Calculated data: formation energy, density of states near the Fermi level and Fermi velocity of 6 crystals of three elements. Method: MS0. Program: VASP. The column for mean atomic mass is not computed. It is taken from the chemical formula.

```
crystal	formation energy (eV/atom)	mean atomic mass (u)	DOS within 0.2 eV of the Fermi level (states/eV per atom)	mean Fermi velocity (×10⁵ m/s)
InNiAu2 (P4/mmm)	-0.101	141.9	0.5	5.452
InAu2Pd (P4/mmm)	-0.327	153.8	0.4	6.894
InCuAu2 (P4/mmm)	-0.135	143.1	0.3	12.173
LaZrN2 (R-3m)	-1.650	64.5	0.3	7.550
YZrN2 (R-3m)	-1.859	52.0	0.2	8.434
LuZrN2 (R-3m)	-1.875	73.6	0.2	8.463
```

There is a tendency here. Crystals with a higher formation energy usually have a higher density of states near the Fermi level. InCuAu2 goes against this: its formation energy is higher than that of InAu2Pd (-0.135 eV/atom against -0.327 eV/atom), yet its density of states near the Fermi level is lower (0.3 states/eV per atom against 0.4 states/eV per atom).